# Gap between filled and empty levels and maximum atomic spin moment of point defects in crystals that contain aluminium: calculated values

Calculations with PBEsol in VASP gave the gap between filled and empty levels and maximum atomic spin moment of 7 point defects in crystals that contain aluminium, which the table reports. The structures used here come from a prior relaxation with PBE.

```
crystal   crystal structure                                            defect  gap between filled and empty levels (eV)  max. spin moment of an atom (μB)
Al2O3                  R-3c                      Al vacancy, cell of 39 atoms                                     0.000                               0.4
AlN                wurtzite                         C-doped, cell of 36 atoms                                     0.143                               0.3
Al5As3P2                R3m  Al-on-P antisite (site 2 of 2), cell of 70 atoms                                     0.000                               0.2
La2YAlO6                R-3                                           16.7% N                                     0.073                               0.5
Al3InO6                  R3                      In vacancy, cell of 39 atoms                                     0.021                               0.4
AlGa2N3              P6_3mc        Ga vacancy (site 2 of 2), cell of 47 atoms                                     0.000                               0.4
LaYAl2O6                R32                      Al vacancy, cell of 39 atoms                                     0.087                               0.4
```

Ordering the crystals by gap between filled and empty levels gives no recognisable order in the maximum atomic spin moment.